**Table of minimum optical phonon frequency, maximum zone-centre phonon frequency without LO shift, elastic constant C44 and effective electron mass, crystals of three elements**

Calculations with AM05 in VASP were carried out for 9 crystals of three elements. The table gives the resulting minimum optical phonon frequency, maximum zone-centre phonon frequency without LO shift, elastic constant C44 and effective electron mass.

| crystal | structure | min. optical phonon at Γ (cm⁻¹) | max. phonon at Γ, no LO shift (cm⁻¹) | C44 (GPa) | electron mass (mₑ) |
|---|---|---|---|---|---|
| LiAgF2 | P3m1 | 40 | 530.23 | 6.04 | 0.8 |
| ScH2F | P4/mmm | −335 | 1436.08 | 13.63 | 1.0 |
| ThPdSn | half-Heusler | 133 | 140.12 | 37.87 | 0.2 |
| ThPtSn | half-Heusler | 114 | 143.64 | 38.74 | 0.3 |
| HfGeO4 | I-4m2 | 146 | 733.90 | 45.81 | 0.5 |
| SrMgO2 | P4/mmm | −235 | 475.99 | 72.47 | 0.3 |
| ZrPdGe | half-Heusler | 188 | 219.31 | 75.38 | 0.7 |
| TiPdGe | half-Heusler | 207 | 249.30 | 77.51 | 1.1 |
| B3PN2 | I-4m2 | 348 | 1038.16 | 295.33 | 0.4 |

The elastic constant C44 ranges from 6.04 GPa for LiAgF2 to 295.33 GPa for B3PN2. There is a general tendency for the minimum optical phonon frequency to be higher in crystals whose elastic constant C44 is higher. Comparing SrMgO2 with ThPdSn gives a counterexample. The elastic constant C44 is higher for SrMgO2 (72.47 GPa against 37.87 GPa), while the minimum optical phonon frequency is lower (−235 cm⁻¹ against 133 cm⁻¹).

Negative values in the phonon table denote imaginary frequencies. Their presence indicates that the structure is not stable in this form.